Results for crystals of space group P3m1: minimum optical phonon frequency, elastic constant C33 and elastic constant C13

We ran PBE+D3(BJ) calculations in CP2K 2026.2 for 10 crystals of space group P3m1, and the table gives their minimum optical phonon frequency, elastic constant C33 and elastic constant C13.

| crystal | min. optical phonon at Γ (cm⁻¹) | C33 (GPa) | C13 (GPa) |
|---|---|---|---|
| ZnSiN2 | 160 | 398.8 | 84.01 |
| InBSbN | 66 | 224.0 | 33.61 |
| Al2SbAs | 54 | 130.4 | 28.57 |
| Al2GaSb2As | 45 | 116.5 | 28.92 |
| AlIn2As3 | 32 | 113.5 | 32.64 |
| ZnHgSe2 | 27 | 101.5 | 37.63 |
| Cd2HgSeS2 | 24 | 82.3 | 38.44 |
| InTlSbN | 27 | 78.0 | 26.86 |
| Hg2AsCl | 13 | 38.5 | 14.49 |
| Sn2SeS3 | 32 | 33.6 | 18.14 |

There is a tendency for the elastic constant C33 to be higher in crystals whose minimum optical phonon frequency is higher. An exception appears with Sn2SeS3 (minimum optical phonon frequency 32 cm⁻¹, elastic constant C33 33.6 GPa) and Cd2HgSeS2 (minimum optical phonon frequency 24 cm⁻¹, elastic constant C33 82.3 GPa): the crystal with the higher minimum optical phonon frequency, Sn2SeS3, has the lower elastic constant C33. Of all entries, ZnSiN2 has the highest minimum optical phonon frequency (160 cm⁻¹) and Hg2AsCl the lowest minimum optical phonon frequency (13 cm⁻¹). The 3 crystals that contain nitrogen have a mean minimum optical phonon frequency of 84 cm⁻¹. The others average 32 cm⁻¹.